In the table, 8 crystals of space group Pmn2_1 are given with their mean nearest-neighbour distance and band gap, which were obtained from PBE+D3(BJ) calculations in GPAW 26.7.0.

```
crystal  mean nearest-neighbour distance (Å)  band gap (eV)
AlInP2                                  2.40           1.38
VReTeS3                                 2.40           0.26
VInSe4                                  2.51           0.00
WMoS4                                   2.41           0.00
HgCdSe2                                 2.65           0.00
MoTeSe                                  2.60           0.00
AlAuSe2                                 2.45           0.36
GaInP2                                  2.41           1.01
```

When the crystals are compared by band gap, those with the larger values are mostly found to have a smaller mean nearest-neighbour distance. GaInP2 and VReTeS3 go against this. Although the band gap of GaInP2 (1.01 eV) is larger than that of VReTeS3 (0.26 eV), a larger mean nearest-neighbour distance is obtained for GaInP2: 2.41 Å against 2.40 Å.